Here are 11 crystals of the CsCl type. The columns show volume per atom and density. These are calculated values. The method is AM05, and the program is SIESTA 5.4.2. The mean atomic mass is not a calculated result. It follows from the formula.

```
crystal  mean atomic mass (u)  volume per atom (Å³)  density (g/cm³)
LuAu                      186                21.025            14.69
ScAu                      121                18.841            10.66
VW                        117                14.246            13.68
ZnRh                       84                13.111            10.66
NaCd                       68                24.951             4.51
MgAg                       66                17.899             6.13
MgPd                       65                15.716             6.91
AlRu                       64                13.153             8.08
FeCo                       57                10.927             8.72
ScCu                       54                16.316             5.52
AlCu                       45                12.919             5.82
```

The mean atomic mass and the density tend to rise together. A higher mean atomic mass usually comes with a higher density. Some crystals may not follow. NaCd and FeCo break this trend. NaCd has the higher mean atomic mass of the two, 68 u against 57 u. Yet its density is lower: 4.51 g/cm³ against 8.72 g/cm³.

Density depends on two things: mean atomic mass and volume per atom. NaCd wins on mass, since its atoms are heavier. It loses on volume, at 24.951 Å³ against 10.927 Å³ for FeCo. The volume wins, so NaCd is less dense. The top value of the density belongs to LuAu: 14.69 g/cm³. The bottom value belongs to NaCd: 4.51 g/cm³.